Reading a table of mean nearest-neighbour distance, formation energy and density of states near the Fermi level for crystals of two elements

Here we look at 19 crystals of two elements. For each one, the mean nearest-neighbour distance, formation energy and density of states near the Fermi level were computed with r2SCAN, using VASP 6.6.1, and the results are collected in the table.

\begin{tabular}{lrrr}
\hline
crystal & mean nearest-neighbour distance (Å) & formation energy (eV/atom) & DOS within 0.2 eV of the Fermi level (states/eV per atom) \\
\hline
Si7C (Amm2) & 2.143 & 0.21 & 0.06 \\
MoC (rock salt) & 2.181 & 0.10 & 0.61 \\
CaP6 (Pm-3m) & 2.317 & 0.66 & 0.42 \\
Ge3Sn (P6\_3mc) & 2.506 & 0.06 & 0.03 \\
CuGe (P2\_13) & 2.589 & 0.30 & 0.34 \\
Ge5Pb3 (P3m1) & 2.606 & 0.23 & 0.29 \\
Cu3Sn (P6\_3/mmc) & 2.613 & 0.03 & 0.25 \\
Pt3Ru5 (P-6m2) & 2.652 & 0.01 & 1.08 \\
Ag8S (F-43m) & 2.655 & 0.25 & 0.16 \\
LiZn3 (P6\_3/mmc) & 2.662 & -0.17 & 0.23 \\
NbAl2 (fluorite) & 2.696 & 0.46 & 0.98 \\
In3Cu2 (P-3m1) & 2.717 & 0.01 & 0.36 \\
ZrV2 (cubic Laves) & 2.743 & 0.07 & 2.05 \\
NbPt (CsCl type) & 2.800 & -0.31 & 1.45 \\
Au3Pd (Pmmn) & 2.832 & -0.08 & 0.27 \\
NbAu (P4/nmm) & 2.842 & -0.10 & 0.61 \\
Au3Bi (Pmmn) & 2.888 & 0.04 & 0.38 \\
ScBi (rock salt) & 3.007 & -0.86 & 0.15 \\
ScCd3 (P6\_3/mmc) & 3.036 & -0.25 & 0.55 \\
\hline
\end{tabular}

Of all the crystals listed, CaP6 has the highest formation energy and ScBi the lowest formation energy, with 0.66 eV/atom and -0.86 eV/atom. In this table, formation energy and mean nearest-neighbour distance tend to pull against each other, with a higher formation energy in most cases pairing with a smaller mean nearest-neighbour distance. The trend breaks for NbAl2 and Ge3Sn: NbAl2 has a higher formation energy (0.46 eV/atom, against 0.06 eV/atom for Ge3Sn), but the mean nearest-neighbour distance of NbAl2 is larger, at 2.696 Å against 2.506 Å.